Here are 12 crystals that contain oxygen with their volume per atom, static permittivity and band gap. These values come from PBEsol calculations run in the unnamed plane-wave code. Unlike the other columns, the mean atomic mass is simply worked out from the formula.

```
crystal    structure  volume per atom (Å³)  mean atomic mass (u)  static relative permittivity  band gap (eV)
BeSeO4           I-4                 13.06                    25                             5           4.29
CaZnC2O6         R-3                 10.64                    23                            10           4.05
Li8SO3         Pm-3m                  9.72                    11                            10           3.24
ZnO2            Pa-3                  9.62                    32                            11           2.22
ZnGa2O4       spinel                 10.36                    38                            11           2.50
CaZnO2         P-4m2                 12.90                    34                            11           1.25
CaBiAsO6        P312                 13.10                    47                            12           1.68
Ge3Se4O2          P1                 22.51                    63                            14           1.29
LiLaO2      P6_3/mmc                 17.50                    44                            14           3.09
SrO        NiAs type                 16.52                    52                            15           2.99
TaNbIn2O8         P2                 12.06                    53                            19           3.38
Sr4CaO5         I4/m                 16.16                    47                            23           3.26
```

Static permittivity and mean atomic mass broadly move in the same direction in this set: a higher static permittivity tends to come with a higher mean atomic mass. For Sr4CaO5 and Ge3Se4O2, the static permittivity is 23 and 14, and the mean atomic mass is 47 u and 63 u. Here the crystal with the higher static permittivity has the lower mean atomic mass, against the tendency. The highest static permittivity in the table belongs to Sr4CaO5 (23). The lowest belongs to BeSeO4 (5). One thing to watch: band gaps from PBEsol usually fall short of measured ones.